# Calculated transverse speed of sound, Young's modulus and bulk modulus of crystals of space group Pm

The table lists the transverse speed of sound, Young's modulus and bulk modulus of 15 crystals of space group Pm, as calculated with PET-OMat-S in UPET 0.3.1. Mean atomic masses are obtained from the formulas alone and were not calculated. It cannot be concluded from calculations of this kind that all of these crystals can be made. Some exist only on paper.

| crystal | transverse speed of sound (km/s) | Young's modulus (GPa) | mean atomic mass (u) | bulk modulus (GPa) |
|---|---|---|---|---|
| PdPtGe | 1.7 | 100 | 124.71 | 165.0 |
| Cd5Te3SeS | 1.6 | 38 | 105.59 | 38.6 |
| Zn2Cd2Te2SeS | 1.9 | 49 | 90.23 | 44.2 |
| Zr3Hf4IrSi8 | 2.9 | 189 | 87.78 | 148.5 |
| MnFe4Co3Pt2 | 2.5 | 181 | 84.53 | 186.3 |
| Co2NiPtGe4 | 2.4 | 152 | 82.77 | 144.6 |
| Pd2PtRuSi4 | 2.6 | 159 | 77.67 | 159.0 |
| Ni3Pd3SiGe2 | 2.2 | 125 | 74.30 | 159.5 |
| Fe9CoPdPt | 2.4 | 153 | 71.92 | 163.4 |
| Fe3Co3Ni5Pt | 3.0 | 231 | 69.41 | 175.6 |
| Si3Ge3Sn2 | 2.9 | 91 | 67.45 | 57.7 |
| CoRuSiGe | 3.2 | 217 | 65.18 | 177.4 |
| Si5Ge6Sn | 3.3 | 112 | 57.91 | 65.3 |
| Al2Co5Cu3 | 2.8 | 160 | 53.93 | 150.8 |
| ZnAl2SnN4 | 4.2 | 223 | 36.76 | 156.2 |

Of all entries, the bulk modulus is highest for MnFe4Co3Pt2 (186.3 GPa) and lowest for Cd5Te3SeS (38.6 GPa). Crystals with a higher Young's modulus tend to have a higher bulk modulus as well. An exception is formed by Zr3Hf4IrSi8 and PdPtGe: the Young's modulus of Zr3Hf4IrSi8 (189 GPa) is higher than that of PdPtGe (100 GPa), yet its bulk modulus (148.5 GPa) is lower than that of PdPtGe (165.0 GPa). The 6 crystals that contain cobalt have a mean bulk modulus of 166.3 GPa, the others one of 110.4 GPa.